I ran PBE calculations in VASP for 7 crystals of space group Pm. The table gives their density of states near the Fermi level, degree of spin polarisation near the Fermi level and maximum atomic spin moment. Mean atomic mass needs no calculation here. The formula alone gives it.

```
crystal      DOS within 0.2 eV of the Fermi level (states/eV per atom)  mean atomic mass (u)  degree of spin polarisation (%)  max. spin moment of an atom (μB)
Hf2Ti2VSi3                                                        0.68                 73.49                              2.4                             0.510
TaVSe5                                                            0.69                 89.54                             39.6                             1.051
Co2Pd4SiGe2                                                       0.58                 79.65                             42.9                             1.112
Mn3FeP4                                                           0.61                 43.07                             52.2                             1.575
TiFe3B4                                                           0.60                 32.33                             22.6                             1.756
Mn3FeAs4                                                          0.64                 65.04                             46.9                             2.145
MnZn2CdO4                                                         0.12                 45.26                             72.9                             4.249
```

Crystals with a higher degree of spin polarisation near the Fermi level mostly have a larger maximum atomic spin moment as well. It is a tendency, not a strict rule. Co2Pd4SiGe2 is one case that doesn't fit. Its degree of spin polarisation near the Fermi level of 42.9 % is higher than the 22.6 % of TiFe3B4. Its maximum atomic spin moment of 1.112 μB is smaller than the 1.756 μB of TiFe3B4. For degree of spin polarisation near the Fermi level, MnZn2CdO4 is at the top with 72.9 %. Hf2Ti2VSi3 is at the bottom with 2.4 %.

Keep in mind that these calculations say nothing about whether each crystal can actually be made. A few are known only on paper.